### Project table of crystals that contain cobalt with Sommerfeld coefficient and quasiparticle mass enhancement

This table holds the Sommerfeld coefficient and quasiparticle mass enhancement for 12 crystals that contain cobalt. None of it is measured: the numbers were computed with PBEsol+DMFT, using w2dynamics. Before these calculations, all structures had been relaxed with r2SCAN. DMFT describes the paramagnet at 600 K.

```json
[
  {"crystal": "Nb6CoRh (Pm-3)", "Sommerfeld coefficient γ (mJ/(K²·mol of atoms))": 2.43, "mass enhancement": 1.25},
  {"crystal": "Co7W (Fm-3m)", "Sommerfeld coefficient γ (mJ/(K²·mol of atoms))": 9.45, "mass enhancement": 1.90},
  {"crystal": "ZrCo (CsCl type)", "Sommerfeld coefficient γ (mJ/(K²·mol of atoms))": 4.94, "mass enhancement": 1.83},
  {"crystal": "Co2Si3Ge (Pn-3m)", "Sommerfeld coefficient γ (mJ/(K²·mol of atoms))": 0.73, "mass enhancement": 1.11},
  {"crystal": "AlCo5Si4 (P4/mmm)", "Sommerfeld coefficient γ (mJ/(K²·mol of atoms))": 3.89, "mass enhancement": 1.49},
  {"crystal": "Co7Ni2 (P-31m)", "Sommerfeld coefficient γ (mJ/(K²·mol of atoms))": 16.80, "mass enhancement": 2.34},
  {"crystal": "NbAl5Co4 (P4/mmm)", "Sommerfeld coefficient γ (mJ/(K²·mol of atoms))": 1.23, "mass enhancement": 1.36},
  {"crystal": "CaCo2Ge2 (I4/mmm)", "Sommerfeld coefficient γ (mJ/(K²·mol of atoms))": 1.24, "mass enhancement": 1.29},
  {"crystal": "CoAuSn4 (P4/mmm)", "Sommerfeld coefficient γ (mJ/(K²·mol of atoms))": 1.28, "mass enhancement": 1.20},
  {"crystal": "CoSi2 (fluorite)", "Sommerfeld coefficient γ (mJ/(K²·mol of atoms))": 0.87, "mass enhancement": 1.11},
  {"crystal": "Ba3Co (Cmmm)", "Sommerfeld coefficient γ (mJ/(K²·mol of atoms))": 4.45, "mass enhancement": 1.72},
  {"crystal": "Al7Co5Pt2 (P2/m)", "Sommerfeld coefficient γ (mJ/(K²·mol of atoms))": 4.54, "mass enhancement": 1.65}
]
```

There is a rough trend in the table: a larger quasiparticle mass enhancement mostly comes with a larger Sommerfeld coefficient. For NbAl5Co4 and Nb6CoRh the rule breaks down. The quasiparticle mass enhancement is 1.36 for NbAl5Co4 and 1.25 for Nb6CoRh, while the Sommerfeld coefficient is 1.23 mJ/(K²·mol of atoms) for NbAl5Co4 and 2.43 mJ/(K²·mol of atoms) for Nb6CoRh, so the Sommerfeld coefficient of NbAl5Co4 is smaller. The Sommerfeld coefficient ranges from 0.73 mJ/(K²·mol of atoms) for Co2Si3Ge up to 16.80 mJ/(K²·mol of atoms) for Co7Ni2.